Computed values of minimum optical phonon frequency, density of states at the Fermi level and maximum zone-centre phonon frequency without LO shift in crystals with the Heusler structure

Each row of the table is one of 7 crystals with the Heusler structure. The columns hold minimum optical phonon frequency, density of states at the Fermi level and maximum zone-centre phonon frequency without LO shift. These were obtained from calculations with PBEsol in VASP.

```
crystal  min. optical phonon at Γ (cm⁻¹)  DOS at the Fermi level (states/eV per atom)  max. phonon at Γ, no LO shift (cm⁻¹)
LiTa2Mo                           105.57                                        0.835                                 459.1
TiTaRu2                           167.37                                        0.843                                 219.0
Ni2AgSn                           150.62                                        0.541                                 209.8
Ta2GaMo                            96.84                                        1.303                                 209.6
Ni2AuSn                           135.25                                        0.515                                 199.9
Ta2CdMo                           113.64                                        0.257                                 194.1
Ta2HgMo                           116.25                                        0.321                                 187.8
```

The density of states at the Fermi level is highest for Ta2GaMo (1.303 states/eV per atom) and lowest for Ta2CdMo (0.257 states/eV per atom). Sorting by maximum zone-centre phonon frequency without LO shift gives a rough picture of the density of states at the Fermi level. Crystals with a higher maximum zone-centre phonon frequency without LO shift mostly also have a higher density of states at the Fermi level. LiTa2Mo and Ta2GaMo are an example of an exception. Although the maximum zone-centre phonon frequency without LO shift of LiTa2Mo is higher, at 459.1 cm⁻¹ against 209.6 cm⁻¹, its density of states at the Fermi level is lower, at 0.835 states/eV per atom against 1.303 states/eV per atom. The maximum zone-centre phonon frequency without LO shift is almost equal for Ni2AgSn (209.8 cm⁻¹) and Ta2GaMo (209.6 cm⁻¹). The density of states at the Fermi level, however, is 0.541 states/eV per atom for the first and 1.303 states/eV per atom for the second.